Here we turn to 8 crystals that contain oxygen, whose volume per atom and effective electron mass were calculated with PBE. All calculations were made in the unnamed plane-wave code, and the table below sets out the results.

```
crystal     structure  volume per atom (Å³)  electron mass (mₑ)
LiInAg6O4        R-3m                18.639                0.33
Cu3AgSO           R3m                17.184                0.67
Na3VO4          I-42m                15.329                2.34
TaNbO5         P2_1/m                14.221                0.65
MgZnO2          P-4m2                12.247                0.26
Na2MgC2O6         R-3                10.899                1.17
ScGa3O6           R32                10.537                0.28
Li3AlGa2O6       C2/m                 8.874                0.44
```

Of all the crystals in the table, Na3VO4 has the largest effective electron mass, 2.34 mₑ, and MgZnO2 the smallest, 0.26 mₑ. For the crystals at hand, the effective electron mass does not follow the volume per atom in any recognisable way.

The densities here are likely slightly too low, since PBE usually gives volumes slightly larger than measured.